For 13 crystals of four elements, the table gives the formation energy, volume per atom and density. These are calculated values, obtained with PBE in GPAW 26.7.0. The column with the mean atomic mass needs no calculation, since it follows from the formula.

```
crystal      structure  formation energy (eV/atom)  volume per atom (Å³)  density (g/cm³)  mean atomic mass (u)
Al2InBi2As          Cm                       −0.08                 31.53             5.81                110.28
GeSnPbC           Pmm2                        0.78                 24.19             7.05                102.64
PdPtSiGe        Pmc2_1                       −0.52                 15.98            10.45                100.55
AlGa3Bi2As2       P3m1                       −0.12                 28.34             5.89                100.49
Sc4AlInIr2        Pmmm                       −0.72                 19.06             7.69                 88.26
ZnSnSbP           Pmm2                       −0.08                 27.56             5.07                 84.21
Ni2Pt2RuSi4       P3m1                       −0.26                 14.95             8.90                 80.11
ZrTaSiC            R3m                       −0.58                 15.09             8.59                 78.07
Ba2Hf3PbO9      P4/mmm                       −3.03                 14.81             8.68                 77.42
MnFeNiPd          Pmmm                        0.00                 13.13             8.72                 68.97
SrZrCu4Si4        P4mm                       −0.33                 16.10             5.63                 54.54
Ba2SrTi3O9        Cmmm                       −3.07                 12.81             5.62                 43.32
TiNbV2O8          Cmm2                       −2.57                 10.77             4.76                 30.89
```

There is a tendency for the mean atomic mass and the volume per atom to rise together, so a higher mean atomic mass usually comes with a larger volume per atom. Compare PdPtSiGe and ZnSnSbP. The mean atomic mass is higher for PdPtSiGe (100.55 u against 84.21 u), but the volume per atom of PdPtSiGe is smaller (15.98 Å³ against 27.56 Å³), contrary to the trend. The mean volume per atom is 26.31 Å³ for the 3 crystals that contain aluminium and 16.54 Å³ for all others. The mean atomic mass of PdPtSiGe (100.55 u) is close to that of AlGa3Bi2As2 (100.49 u), yet their volume per atom differs clearly, at 15.98 Å³ and 28.34 Å³. The volume per atom is largest for Al2InBi2As, with 31.53 Å³, and smallest for TiNbV2O8, with 10.77 Å³. Keep in mind that PBE typically overestimates volumes by a small amount, so the densities are slightly too low.